Crystals of four elements and their calculated mean nearest-neighbour distance, maximum atomic spin moment and density

The following table gives calculated values of mean nearest-neighbour distance, maximum atomic spin moment and density for 11 crystals of four elements. The calculations were carried out in VASP at the PBEsol level. Unlike the other columns, the mean atomic mass was not calculated but derived from the formula of each crystal.

| crystal | structure | mean nearest-neighbour distance (Å) | max. spin moment of an atom (μB) | density (g/cm³) | mean atomic mass (u) |
|---|---|---|---|---|---|
| LiFeAsO4 | Pnma | 1.818 | 3.6 | 4.35 | 29 |
| V2FeCuO7 | C2 | 1.767 | 3.8 | 4.30 | 30 |
| HfV2GeO8 | P-4m2 | 1.904 | 1.0 | 6.84 | 40 |
| TiVCo6N2 | Fm-3m | 2.010 | 1.4 | 7.79 | 48 |
| MnFeCo2P2 | Pmn2_1 | 2.194 | 2.6 | 7.55 | 48 |
| Mn2AlCo4Ge | P4/nmm | 2.431 | 2.9 | 8.25 | 56 |
| MnNiAsBr | P3m1 | 2.467 | 3.4 | 6.57 | 67 |
| Y2V2AlSb | Amm2 | 2.766 | 1.2 | 5.60 | 71 |
| MnCo2Ni2Ru5 | P4/mmm | 2.493 | 2.5 | 10.90 | 80 |
| KEuCu5Pd5 | Cmm2 | 2.593 | 6.4 | 8.71 | 87 |
| ErYInCd | F-43m | 3.209 | 2.4 | 7.89 | 121 |

At the upper end of the density values stands MnCo2Ni2Ru5 with 10.90 g/cm³, and at the lower end stands V2FeCuO7 with 4.30 g/cm³. On the whole, the mean atomic mass is higher where the density is higher, even if not every pair of crystals follows this pattern. One pair that departs from this trend is TiVCo6N2 and Y2V2AlSb. Although the density of TiVCo6N2 is higher (7.79 g/cm³ compared with 5.60 g/cm³), its mean atomic mass of 48 u is lower than the 71 u found for Y2V2AlSb. The comparison of Y2V2AlSb and TiVCo6N2 shows that heavier atoms do not by themselves mean a higher density. The atoms of Y2V2AlSb take up more room, 21.2 Å³ against 10.2 Å³ per atom, and since density is mean atomic mass over volume per atom, this makes Y2V2AlSb the less dense crystal. If only the 3 crystals that contain oxygen are considered, the average density is 5.16 g/cm³, whereas the other crystals give an average of 7.91 g/cm³.